Product of resistivity and mean free path and Drude plasma energy for a set of crystals that contain titanium

This table records the product of resistivity and mean free path and Drude plasma energy calculated for 16 crystals that contain titanium. The unnamed code was used with r2SCAN throughout. The mean atomic mass in the table was not a result of the calculations but followed from the formula.

| crystal | structure | resistivity × mean free path (×10⁻¹⁶ Ω m²) | mean atomic mass (u) | Drude plasma energy (eV) |
|---|---|---|---|---|
| TiNi3 | Cu3Au type | 38.208 | 56.0 | 2.55 |
| TiPt3 | Cu3Au type | 35.794 | 158.3 | 2.54 |
| ZrTi2C3 | I4/mmm | 33.162 | 37.2 | 2.93 |
| TiTaSi4 | F222 | 20.440 | 56.9 | 4.35 |
| ZrTi | P-3m1 | 16.197 | 69.5 | 3.42 |
| TiS | NiAs type | 14.719 | 40.0 | 3.32 |
| Ti2C | CdI2 type | 14.018 | 35.9 | 3.52 |
| HfTiSi3Ge | C2 | 12.597 | 63.9 | 5.49 |
| ZrTiMoN3 | Imm2 | 11.669 | 46.2 | 4.64 |
| TiTaCN | Pmm2 | 11.431 | 63.7 | 3.79 |
| TiNbN2 | Pmm2 | 11.286 | 42.2 | 3.85 |
| Ti2Mo2CN | I-4m2 | 11.114 | 52.3 | 3.41 |
| TiTaC | R3m | 10.011 | 80.3 | 4.65 |
| TiZn3 | Cu3Au type | 9.098 | 61.0 | 5.06 |
| TiAlRuW | F-43m | 7.156 | 89.9 | 5.26 |
| TiTaMo2 | P2/m | 5.983 | 105.2 | 6.73 |

Crystals with a larger product of resistivity and mean free path mostly had a lower Drude plasma energy. The tendency did not hold for TiTaSi4 and Ti2Mo2CN. TiTaSi4 had a product of resistivity and mean free path of 20.440 ×10⁻¹⁶ Ω m² and a Drude plasma energy of 4.35 eV, while Ti2Mo2CN had 11.114 ×10⁻¹⁶ Ω m² and 3.41 eV, so the larger product of resistivity and mean free path came with the higher Drude plasma energy.